**Calculated maximum zone-centre phonon frequency without LO shift, shear modulus and transverse speed of sound for crystals that contain aluminium**

The table below lists maximum zone-centre phonon frequency without LO shift, shear modulus and transverse speed of sound for 18 crystals that contain aluminium. All values are calculated, using PET-OMat-S in UPET.

<table>
<tr><th>crystal</th><th>max. phonon at Γ, no LO shift (cm⁻¹)</th><th>shear modulus (GPa)</th><th>transverse speed of sound (km/s)</th></tr>
<tr><td>Al2GaIn2N5 (R3m)</td><td>789.14</td><td>82.87</td><td>3.934</td></tr>
<tr><td>YScAl2N4 (Pm)</td><td>699.16</td><td>50.77</td><td>3.680</td></tr>
<tr><td>Al2FeBiO6 (R3)</td><td>691.03</td><td>86.73</td><td>3.647</td></tr>
<tr><td>AlGa5N6 (R3)</td><td>671.65</td><td>114.86</td><td>4.569</td></tr>
<tr><td>Al5Ga3As5N3 (Cm)</td><td>662.80</td><td>40.35</td><td>3.116</td></tr>
<tr><td>Al3AsP2 (P3m1)</td><td>427.09</td><td>44.24</td><td>3.999</td></tr>
<tr><td>NaAlHg2S4 (I-42m)</td><td>417.91</td><td>13.23</td><td>1.660</td></tr>
<tr><td>Al5Mo (R32)</td><td>409.99</td><td>94.66</td><td>4.780</td></tr>
<tr><td>Al6As5P (Pm)</td><td>405.97</td><td>40.35</td><td>3.443</td></tr>
<tr><td>Al2TeSe2 (P1)</td><td>395.11</td><td>17.38</td><td>2.098</td></tr>
<tr><td>BaHfAl4Au4 (P4mm)</td><td>389.27</td><td>20.99</td><td>1.467</td></tr>
<tr><td>Al4CuRu (P4/mmm)</td><td>381.69</td><td>50.64</td><td>3.361</td></tr>
<tr><td>Al5NiRh4 (P4/m)</td><td>369.08</td><td>42.07</td><td>2.356</td></tr>
<tr><td>Al7Pd3 (Im-3m)</td><td>352.35</td><td>41.29</td><td>2.878</td></tr>
<tr><td>Al5InSb4As2 (Cm)</td><td>344.77</td><td>28.97</td><td>2.607</td></tr>
<tr><td>TiAl2Co (R-3m)</td><td>332.10</td><td>40.26</td><td>2.958</td></tr>
<tr><td>Al3In2Bi5 (R3m)</td><td>270.70</td><td>16.62</td><td>1.635</td></tr>
<tr><td>TiAlAg6 (Pmm2)</td><td>200.37</td><td>26.80</td><td>1.753</td></tr>
</table>

Al2GaIn2N5 has the highest maximum zone-centre phonon frequency without LO shift, at 789.14 cm⁻¹. TiAlAg6 has the lowest, at 200.37 cm⁻¹. If you sort by transverse speed of sound, the maximum zone-centre phonon frequency without LO shift mostly rises along with it. A higher transverse speed of sound tends to mean a higher maximum zone-centre phonon frequency without LO shift. The trend breaks for TiAl2Co and NaAlHg2S4. Their transverse speeds of sound are 2.958 km/s and 1.660 km/s, their maximum zone-centre phonon frequencies without LO shift 332.10 cm⁻¹ and 417.91 cm⁻¹. So TiAl2Co has the higher transverse speed of sound but a lower maximum zone-centre phonon frequency without LO shift. Likewise for Al5Mo and Al2FeBiO6. For Al5Mo the transverse speed of sound is 4.780 km/s, for Al2FeBiO6 it is 3.647 km/s. So Al5Mo has the higher transverse speed of sound. But the maximum zone-centre phonon frequency without LO shift of Al5Mo (409.99 cm⁻¹) is lower than that of Al2FeBiO6 (691.03 cm⁻¹).